Calculated bulk modulus, shear modulus and longitudinal speed of sound of crystals of space group R3m that contain oxygen

Here we collect calculated values of the bulk modulus, shear modulus and longitudinal speed of sound for 10 crystals of space group R3m that contain oxygen. Every value comes from PBEsol calculations run in the unnamed code.

| crystal | bulk modulus (GPa) | shear modulus (GPa) | longitudinal speed of sound (km/s) |
|---|---|---|---|
| RbClO3 | 14 | 8.6 | 2.85 |
| KClO3 | 16 | 10.1 | 3.43 |
| AlInCdO4 | 161 | 38.6 | 5.87 |
| RbKNb2O6 | 117 | 39.0 | 5.74 |
| ScAlSb2O6 | 99 | 41.4 | 5.37 |
| ZrTiSn2O6 | 122 | 42.4 | 5.51 |
| MgZnO2 | 131 | 42.4 | 6.63 |
| MgZn3SiSnO8 | 170 | 54.2 | 6.61 |
| Sc3ZnGaCdO8 | 159 | 61.1 | 6.89 |
| TiZnNi3SiO8 | 203 | 67.6 | 7.36 |

There is a tendency, rather than a strict rule, for a higher bulk modulus to accompany a higher longitudinal speed of sound. One case running against this is AlInCdO4, whose bulk modulus (161 GPa) exceeds that of MgZnO2 (131 GPa) while its longitudinal speed of sound (5.87 km/s) is lower than that of MgZnO2 (6.63 km/s).